# Band gaps in crystals that contain lead

For 8 crystals that contain lead I computed the band gaps using PBEsol as implemented in GPAW. The values are collected below. The crystal structures were relaxed beforehand with PBE, not with the method used here. I did not calculate the mean atomic mass. It comes from the chemical formula alone.

| crystal | band gap (eV) | mean atomic mass (u) |
|---|---|---|
| SrTi2PbO6 (Amm2) | 2.220 | 48.65 |
| BaTi2PbO6 (Amm2) | 2.473 | 53.63 |
| Cs2PbCl6 (Fm-3m) | 1.396 | 76.19 |
| Cr3Fe3Pb2 (P-6m2) | 0.000 | 92.24 |
| SiGe2Pb (P3m1) | 0.000 | 95.14 |
| Na2SnPbI6 (P4/m) | 1.049 | 113.33 |
| TiPbSb2 (R3m) | 0.000 | 124.65 |
| Pb6Te2SeS3 (P2/m) | 0.244 | 139.46 |

Averaged over the 3 crystals that contain titanium, the band gap is 1.564 eV. For the rest it is 0.538 eV. Crystals with a larger band gap mostly have a lower mean atomic mass, though not without exceptions. An exception I find is Na2SnPbI6, whose band gap (1.049 eV) is larger than that of Cr3Fe3Pb2 (0.000 eV) while its mean atomic mass (113.33 u) is higher than that of Cr3Fe3Pb2 (92.24 u).